The table below collects the mean nearest-neighbour distance, density of states near the Fermi level and surface energy of 10 films with (10-10) faces that contain hafnium, all of them calculated with PBEsol in VASP.

```
crystal          crystal structure    film  mean nearest-neighbour distance (Å)  DOS within 0.2 eV of the Fermi level (states/eV per atom)  surface energy (J/m²)
Hf(10-10)                      hcp  16.4 Å                               3.0590                                                      1.051                    2.0
HfNb2CN2(10-10)              P-3m1   5.5 Å                               2.0302                                                      0.481                    2.7
Zr2HfCN2(10-10)              P-3m1   5.6 Å                               2.0818                                                      0.560                    3.0
HfTa2C3(10-10)               P-3m1   8.3 Å                               2.0823                                                      0.357                    4.0
HfRe2(10-10)              P6_3/mmc  13.6 Å                               2.6800                                                      0.768                    3.1
HfTiC2(10-10)                 R-3m   4.6 Å                               2.0720                                                      0.794                    4.3
ScHfSi(10-10)             P6_3/mmc  12.1 Å                               2.7488                                                      1.022                    1.8
Hf3CN2(10-10)               P6_322   4.7 Å                               2.1108                                                      0.699                    3.3
Hf2TiC3(10-10)               P-3m1   8.3 Å                               2.1225                                                      0.543                    4.2
HfTi2CN2(10-10)              P-3m1   5.4 Å                               1.9593                                                      0.534                    3.3
```

The densities of states near the Fermi level range from 0.357 states/eV per atom for HfTa2C3(10-10) up to 1.051 states/eV per atom for Hf(10-10). A tendency can be seen between the two properties, in that a higher density of states near the Fermi level usually comes with a larger mean nearest-neighbour distance. The tendency does not hold everywhere. Compared with Hf2TiC3(10-10), HfTiC2(10-10) has the higher density of states near the Fermi level (0.794 states/eV per atom against 0.543 states/eV per atom) but a mean nearest-neighbour distance that is smaller, 2.0720 Å against 2.1225 Å. The comparison of HfTi2CN2(10-10) with HfTa2C3(10-10) also runs against the trend. With a density of states near the Fermi level of 0.534 states/eV per atom, HfTi2CN2(10-10) exceeds the 0.357 states/eV per atom of HfTa2C3(10-10) and thus has the higher density of states near the Fermi level, but its mean nearest-neighbour distance (1.9593 Å) is smaller than the value of 2.0823 Å obtained for HfTa2C3(10-10). Grouping the crystals shows a mean density of states near the Fermi level of 0.567 states/eV per atom for the 7 that contain carbon, set against 0.947 states/eV per atom for all the others.